**Density and minimum optical phonon frequency in crystals of space group Cmmm**

This table covers 8 crystals of space group Cmmm. It gives their density and minimum optical phonon frequency, calculated with PBE. The program was Quantum ESPRESSO.

| crystal | density (g/cm³) | min. optical phonon at Γ (cm⁻¹) |
|---|---|---|
| TiMo | 7.49 | 166.4 |
| TaCrO4 | 7.42 | 72.3 |
| BiSbO4 | 7.38 | 79.8 |
| BiVO4 | 6.84 | -429.6 |
| SiGe3O8 | 5.56 | 168.3 |
| NbAlO4 | 4.82 | -93.9 |
| TiSi | 4.32 | 122.5 |
| ScNbN2O | 3.67 | 74.8 |

Sorting by minimum optical phonon frequency gives no clear order in the density. Of all entries, TiMo has the highest density: 7.49 g/cm³. At the other end is ScNbN2O, with 3.67 g/cm³.

PBE slightly overestimates volumes as a rule. This makes densities slightly too low. In this table a negative frequency stands for an imaginary one. An imaginary frequency means the structure is not stable in this form.